**A table of minimum direct gap and mean nearest-neighbour distance for crystals of two elements**

This table lists the minimum direct gap and mean nearest-neighbour distance of 9 crystals of two elements. All values were calculated with HISS in the unnamed code.

| crystal | minimum direct gap (eV) | mean nearest-neighbour distance (Å) |
|---|---|---|
| BN (wurtzite) | 11.1 | 1.549 |
| BN (zinc blende) | 11.7 | 1.551 |
| SiO2 (I-42d) | 8.6 | 1.602 |
| PtN2 (Pa-3) | 3.8 | 1.626 |
| Ga4C3 (R-3m) | 2.9 | 1.994 |
| BiO2 (C2/c) | 3.3 | 2.072 |
| CdO (wurtzite) | 1.9 | 2.179 |
| ZnS (zinc blende) | 3.9 | 2.334 |
| Al2Ru (Fddd) | 1.9 | 2.549 |

Now compare minimum direct gap and mean nearest-neighbour distance. Crystals with a larger minimum direct gap mostly have a smaller mean nearest-neighbour distance. This is a tendency, not a strict rule. Here is a case that breaks the rule. ZnS has a minimum direct gap of 3.9 eV, Ga4C3 one of 2.9 eV. So the minimum direct gap is larger for ZnS. Its mean nearest-neighbour distance is 2.334 Å, though, and that is larger than 1.994 Å for Ga4C3. Start with the extremes. Al2Ru has the largest mean nearest-neighbour distance in the table, at 2.549 Å. BN (wurtzite) has the smallest, at 1.549 Å.